## Table of bulk modulus, formation energy and volume per atom for crystals of space group P4/mmm

Calculations with r2SCAN in the unnamed plane-wave code gave bulk modulus, formation energy and volume per atom for 13 crystals of space group P4/mmm, as tabulated below.

```
crystal     bulk modulus (GPa)  formation energy (eV/atom)  volume per atom (Å³)
In2ICl                   17.44                      −0.716                  38.3
Sn3PbSe2S2               56.24                      −0.449                  26.5
GaInSe2                  60.90                      −0.456                  23.0
Cd2SeS                   75.79                      −0.688                  21.6
CaCuS2                   67.78                      −1.192                  19.9
Sc2InCo                  85.46                      −0.493                  19.1
GaAu5P                  119.71                       0.102                  17.8
TiTaAl2                 142.88                      −0.366                  16.3
Ti2Al5W                 134.16                      −0.317                  15.5
CoRuSi4                 195.37                      −0.346                  13.6
Al2NiCu                 156.11                      −0.473                  12.3
Al4GaCo5                199.74                      −0.472                  11.3
TiAlN2                  278.42                      −1.526                   9.0
```

Bulk modulus generally runs against volume per atom: crystals whose volume per atom is larger mostly have a lower bulk modulus. Cd2SeS and CaCuS2 do not fit this pattern. Volume per atom is larger for Cd2SeS (21.6 Å³ against 19.9 Å³), while its bulk modulus is higher (75.79 GPa against 67.78 GPa). In2ICl has the largest volume per atom, 38.3 Å³, and TiAlN2 the smallest, 9.0 Å³. The 3 crystals that contain indium have a mean volume per atom of 26.8 Å³. The others average 16.4 Å³.